**Crystals that contain germanium: maximum zone-centre phonon frequency without LO shift, mean nearest-neighbour distance and formation energy**

This table gives calculated values of the maximum zone-centre phonon frequency without LO shift, mean nearest-neighbour distance and formation energy for 11 crystals that contain germanium, obtained with MACE-MPA-0 in MACE.

| crystal | max. phonon at Γ, no LO shift (cm⁻¹) | mean nearest-neighbour distance (Å) | formation energy (eV/atom) |
|---|---|---|---|
| Mg2SiGeO6 (Cc) | 985.17 | 1.7634 | -2.63 |
| MnCoAuGe (F-43m) | 181.34 | 2.6673 | 0.11 |
| Ca3GeSe4 (Pmmm) | 219.59 | 2.9299 | -1.56 |
| LuTaGe2O6 (Fm-3m) | 871.54 | 2.1876 | -2.11 |
| Ge6Te3Se2S (C2) | 226.13 | 2.6862 | -0.15 |
| HfGe2SnO6 (P4/m) | 698.76 | 2.1365 | -1.87 |
| Si5Ge5Pb2 (P3m1) | 390.07 | 2.4664 | 0.19 |
| HfNiGe5 (P4/mmm) | 174.55 | 2.5961 | -0.02 |
| Hf2GeSnO8 (Immm) | 751.12 | 1.9942 | -2.71 |
| Pt8Si7Ge (Pm) | 368.87 | 2.4335 | -0.66 |
| Ni2Ir2SiGe (P-6m2) | 333.80 | 2.4272 | -0.29 |

As a rule, a higher formation energy goes with a lower maximum zone-centre phonon frequency without LO shift, though not in every case. Si5Ge5Pb2 and Ca3GeSe4 run against this tendency. Although the formation energy of Si5Ge5Pb2 is higher, 0.19 eV/atom as against -1.56 eV/atom, its maximum zone-centre phonon frequency without LO shift (390.07 cm⁻¹) is higher than that of Ca3GeSe4 (219.59 cm⁻¹). Si5Ge5Pb2 has the highest formation energy in the table (0.19 eV/atom). The lowest formation energy is found for Hf2GeSnO8 (-2.71 eV/atom).